The table lists the outward shift of the neighbours and maximum shift of a host atom of 10 point defects in crystals that contain silver, which we calculate with PBE in Quantum ESPRESSO 7.5.

| crystal | crystal structure | defect | mean outward shift of neighbours (Å) | max. shift of a host atom (Å) |
|---|---|---|---|---|
| AlAgRhRu | F-43m | Ru vacancy, cell of 31 atoms | -0.11 | 0.263 |
| InAgO2 | R-3m | O vacancy, cell of 27 atoms | -0.14 | 0.483 |
| Ag | fcc | Ag vacancy, cell of 26 atoms | -0.03 | 0.032 |
| CaAg | Cmcm | Ca vacancy, cell of 23 atoms | 0.03 | 0.112 |
| LiTa2AgO6 | R3 | Ag vacancy, cell of 39 atoms | -0.01 | 0.112 |
| Sr2AgAuP2 | P-6m2 | P-on-Ag antisite, cell of 24 atoms | 0.06 | 0.084 |
| AgAuTe4 | P2/c | Ag vacancy, cell of 23 atoms | -0.07 | 0.205 |
| AgBr | rock salt | Br vacancy, cell of 31 atoms | -0.04 | 0.312 |
| Na5Ag3O4 | I4/mmm | Na-on-Ag antisite (site 1 of 2), cell of 24 atoms | 0.05 | 0.070 |
| Al2AgPd | Heusler | Al vacancy, cell of 31 atoms | -0.03 | 0.156 |

Sorting the rows by outward shift of the neighbours shows that the maximum shift of a host atom mostly drops along the way, so a larger outward shift of the neighbours tends to mean a smaller maximum shift of a host atom. The Ca vacancy in CaAg and the Ag vacancy in Ag go against this tendency: the Ca vacancy in CaAg has the larger outward shift of the neighbours (0.03 Å against -0.03 Å), yet its maximum shift of a host atom is larger, 0.112 Å against 0.032 Å. The O vacancy in InAgO2 has the largest maximum shift of a host atom in the table, 0.483 Å, and the Ag vacancy in Ag has the smallest maximum shift of a host atom, 0.032 Å.